### The gap between filled and empty levels and maximum atomic spin moment of point defects in crystals that contain oxygen

Here we collect the gap between filled and empty levels and maximum atomic spin moment of 11 point defects in crystals that contain oxygen. Every value was calculated with LAK, using VASP. The structures used here come from an earlier relaxation with r2SCAN.

\begin{tabular}{lrrrr}
\hline
crystal & crystal structure & defect & gap between filled and empty levels (eV) & max. spin moment of an atom (μB) \\
\hline
AgReO4 & I4\_1/a & Ag vacancy, cell of 23 atoms & 0.00 & 0.236 \\
Ba5Ta4O15 & P-3m1 & H-doped, cell of 24 atoms & 0.00 & 0.442 \\
MgMnO3 & R-3 & Sn-doped, cell of 40 atoms & 0.00 & 3.415 \\
MgO & rock salt & Ag-doped, cell of 32 atoms & 0.00 & 0.441 \\
Mg2V2O7 & P-1 & 3.57\% As & 0.43 & 1.000 \\
CaSnO3 & R-3 & Bi-doped, cell of 40 atoms & 0.63 & 0.162 \\
PbTiO3 & P4mm & 25\% In & 0.72 & 0.431 \\
BaSnO3 & cubic perovskite & 25\% Au & 0.91 & 0.500 \\
NaIO4 & I4\_1/a & F-doped, cell of 24 atoms & 0.93 & 0.220 \\
MnSe2O6 & P2\_1/c & 12.5\% Sb & 1.25 & 2.897 \\
TiNbSbO6 & P-1 & 4.17\% N & 1.56 & 0.589 \\
\hline
\end{tabular}

Taking the 3 crystals that contain magnesium on their own, their gap between filled and empty levels averages 0.14 eV. For the remaining crystals the mean is 0.75 eV. For these crystals, the gap between filled and empty levels and the maximum atomic spin moment appear to vary independently of each other.